# Band gap and mean nearest-neighbour distance across sheets that contain germanium

The table lists the band gap and mean nearest-neighbour distance of 8 sheets that contain germanium, all calculated with r2SCAN+D3(BJ) in VASP.

```
crystal              form  band gap (eV)  mean nearest-neighbour distance (Å)
Ge3Sb2O9     single layer            4.7                               1.7740
Ge2CO2           2 layers            2.1                               1.8300
GeSn2S6      single layer            1.6                               2.4573
GeSn3S8          2 layers            1.5                               2.4996
CrGeTe3          2 layers            0.6                               2.5840
GeSn3Se8         2 layers            0.6                               2.6471
GeSn2Te4Se2  single layer            0.0                               2.7585
La2GeBr2         2 layers            0.7                               3.0756
```

On the whole, the mean nearest-neighbour distance falls as the band gap rises: where the band gap is larger, the mean nearest-neighbour distance is mostly smaller. La2GeBr2 and CrGeTe3 run against this trend: La2GeBr2 has the larger band gap (0.7 eV against 0.6 eV), yet its mean nearest-neighbour distance is larger, 3.0756 Å against 2.5840 Å. The band gap ranges from 0.0 eV for GeSn2Te4Se2 to 4.7 eV for Ge3Sb2O9.